Computed longitudinal speed of sound and bulk modulus across crystals that contain selenium

For 13 crystals that contain selenium I computed the longitudinal speed of sound and bulk modulus with HSE06 in VASP, and the results are collected in the table below. The mean atomic mass given in the table is derived from the formula alone.

| crystal | structure | mean atomic mass (u) | longitudinal speed of sound (km/s) | bulk modulus (GPa) |
|---|---|---|---|---|
| Ag2Se | Pn-3m | 98 | 2.7 | 35.9 |
| Au2Se | Pn-3m | 158 | 2.7 | 59.1 |
| CdSe | wurtzite | 96 | 3.6 | 50.8 |
| GaAgSe2 | I-42d | 84 | 3.8 | 55.1 |
| Cd2SeS | P3m1 | 84 | 3.9 | 54.8 |
| Cd2SeS | I-42d | 84 | 3.9 | 55.2 |
| Ga2CuAgSe4 | I-4 | 78 | 4.1 | 60.3 |
| Al2CuAuSe4 | I-4 | 79 | 4.2 | 66.4 |
| GaCuSe2 | I-42d | 73 | 4.4 | 65.3 |
| MgSe | zinc blende | 52 | 4.7 | 49.6 |
| AlCuSe2 | I-42d | 62 | 4.8 | 70.9 |
| GaBiSeO6 | P312 | 50 | 6.1 | 159.2 |
| Al4SeCN2 | I-42m | 28 | 8.8 | 151.4 |

On the whole, a higher longitudinal speed of sound goes along with a higher bulk modulus in this set. One pair that goes against the trend is MgSe and Au2Se. The longitudinal speed of sound is 4.7 km/s for MgSe and 2.7 km/s for Au2Se, while the bulk modulus is 49.6 GPa and 59.1 GPa, so the bulk modulus of MgSe is lower despite its higher longitudinal speed of sound.